Computed mean nearest-neighbour distance and Young's modulus for a set of crystals of space group Pmmm that contain silver

Listed below are the mean nearest-neighbour distance and Young's modulus of 9 crystals of space group Pmmm that contain silver, each of them calculated at the MACE-MPA-0 level with MACE.

```
crystal     mean nearest-neighbour distance (Å)  Young's modulus (GPa)
Ga2Fe3Ag3                                2.6479                  102.9
CoAgPtRu                                 2.7057                  213.7
Rb3K3Ag2O2                               2.9396                   24.5
Al6Cu5Ag                                 2.6207                   67.7
CoCu2Ag                                  2.5583                   86.6
Fe2Co3Ag3                                2.6073                  143.9
NbCoAgRh                                 2.7002                  210.8
Ga2Ni3Ag3                                2.6311                  103.5
AlCuAgPt                                 2.6471                  133.2
```

Within this set, Rb3K3Ag2O2 has the largest mean nearest-neighbour distance, at 2.9396 Å, whereas CoCu2Ag has the smallest mean nearest-neighbour distance, at 2.5583 Å. For the crystals considered here, knowing the mean nearest-neighbour distance says little about the Young's modulus, as no consistent relation between them can be seen.